**Computed density of states near the Fermi level and surface energy for a set of films that contain tungsten**

The table below lists the density of states near the Fermi level and surface energy of 6 films that contain tungsten. All values were calculated with rev-vdW-DF2 in CP2K.

```json
[
  {"crystal": "NbW2(10-10)", "crystal structure": "CdI2 type", "film": "3.9 Å", "DOS within 0.2 eV of the Fermi level (states/eV per atom)": 1.10, "surface energy (J/m²)": 3.552},
  {"crystal": "WMo(010)", "crystal structure": "Cmmm", "film": "11.1 Å", "DOS within 0.2 eV of the Fermi level (states/eV per atom)": 0.80, "surface energy (J/m²)": 3.349},
  {"crystal": "WMo2(001)", "crystal structure": "Fmmm", "film": "20.2 Å", "DOS within 0.2 eV of the Fermi level (states/eV per atom)": 0.75, "surface energy (J/m²)": 3.133},
  {"crystal": "WSi2(001)", "crystal structure": "I4/mmm", "film": "7.8 Å", "DOS within 0.2 eV of the Fermi level (states/eV per atom)": 0.62, "surface energy (J/m²)": 2.625},
  {"crystal": "WSiGe(110)", "crystal structure": "I4mm", "film": "4.6 Å", "DOS within 0.2 eV of the Fermi level (states/eV per atom)": 0.87, "surface energy (J/m²)": 2.061},
  {"crystal": "WP2(100)", "crystal structure": "C2/m", "film": "14.9 Å", "DOS within 0.2 eV of the Fermi level (states/eV per atom)": 0.46, "surface energy (J/m²)": 1.833}
]
```

The surface energy mostly follows the density of states near the Fermi level, so that a higher density of states near the Fermi level tends to come with a higher surface energy. One exception is WSiGe(110) compared with WMo2(001): its density of states near the Fermi level is higher, 0.87 states/eV per atom against 0.75 states/eV per atom, but its surface energy of 2.061 J/m² is lower than the 3.133 J/m² of WMo2(001). At 3.552 J/m², the surface energy of NbW2(10-10) is the highest in this set, while WP2(100) has the lowest surface energy, 1.833 J/m².